**Computed minimum direct gap and electron affinity of films that contain silicon**

We run VASP with LAK on 17 films that contain silicon and report their calculated minimum direct gap and electron affinity in the table. Before these calculations, we relax the crystal structures with PBEsol.

```json
[
  {"crystal": "SiSn(110)", "crystal structure": "zinc blende", "film": "12.7 Å, H-capped", "minimum direct gap (eV)": 1.54, "electron affinity (eV)": 3.18},
  {"crystal": "Si5Ge2C3(100)", "crystal structure": "C2", "film": "15.3 Å", "minimum direct gap (eV)": 0.70, "electron affinity (eV)": 4.22},
  {"crystal": "ZrSiC2(11-20)", "crystal structure": "R3m", "film": "9.9 Å", "minimum direct gap (eV)": 1.16, "electron affinity (eV)": 2.75},
  {"crystal": "SiC(110)", "crystal structure": "zinc blende", "film": "20.0 Å, H-capped", "minimum direct gap (eV)": 2.41, "electron affinity (eV)": 3.00},
  {"crystal": "Si2N2O(110)", "crystal structure": "–", "film": "9 Å, N at the surface", "minimum direct gap (eV)": 4.50, "electron affinity (eV)": 2.67},
  {"crystal": "SiGe3(11-20)", "crystal structure": "P3m1", "film": "11.9 Å, H-capped", "minimum direct gap (eV)": 1.71, "electron affinity (eV)": 3.17},
  {"crystal": "SiGeO4(110)", "crystal structure": "C222_1", "film": "15.0 Å", "minimum direct gap (eV)": 5.04, "electron affinity (eV)": 3.70},
  {"crystal": "Si2SO3(0001)", "crystal structure": "–", "film": "7 Å, S at the surface", "minimum direct gap (eV)": 3.47, "electron affinity (eV)": 4.08},
  {"crystal": "Si3N4(0001)", "crystal structure": "P6_3/m", "film": "4.4 Å", "minimum direct gap (eV)": 1.86, "electron affinity (eV)": 4.26},
  {"crystal": "SiGe(110)", "crystal structure": "zinc blende", "film": "15.7 Å, H-capped", "minimum direct gap (eV)": 1.47, "electron affinity (eV)": 3.24},
  {"crystal": "Si5Sn(010)", "crystal structure": "Imm2", "film": "5.9 Å, H-capped", "minimum direct gap (eV)": 1.60, "electron affinity (eV)": 2.95},
  {"crystal": "SnSiO4(010)", "crystal structure": "Cmmm", "film": "6.4 Å", "minimum direct gap (eV)": 2.36, "electron affinity (eV)": 5.58},
  {"crystal": "Si3Sn(11-20)", "crystal structure": "P3m1", "film": "8.0 Å, H-capped", "minimum direct gap (eV)": 2.39, "electron affinity (eV)": 2.94},
  {"crystal": "ZrSiO4(110)", "crystal structure": "I4_1/amd", "film": "9.4 Å", "minimum direct gap (eV)": 4.91, "electron affinity (eV)": 3.41},
  {"crystal": "Si4SbN3O2(110)", "crystal structure": "–", "film": "9 Å, Sb at the surface", "minimum direct gap (eV)": 2.03, "electron affinity (eV)": 4.17},
  {"crystal": "Si2GeN4(010)", "crystal structure": "P2_1/m", "film": "7.4 Å", "minimum direct gap (eV)": 1.50, "electron affinity (eV)": 4.58},
  {"crystal": "SiGe5(100)", "crystal structure": "Imm2", "film": "8.0 Å, H-capped", "minimum direct gap (eV)": 1.74, "electron affinity (eV)": 2.98}
]
```

We find no clear link between the electron affinity and the minimum direct gap in this set. The minimum direct gap ranges from 0.70 eV for Si5Ge2C3(100) to 5.04 eV for SiGeO4(110).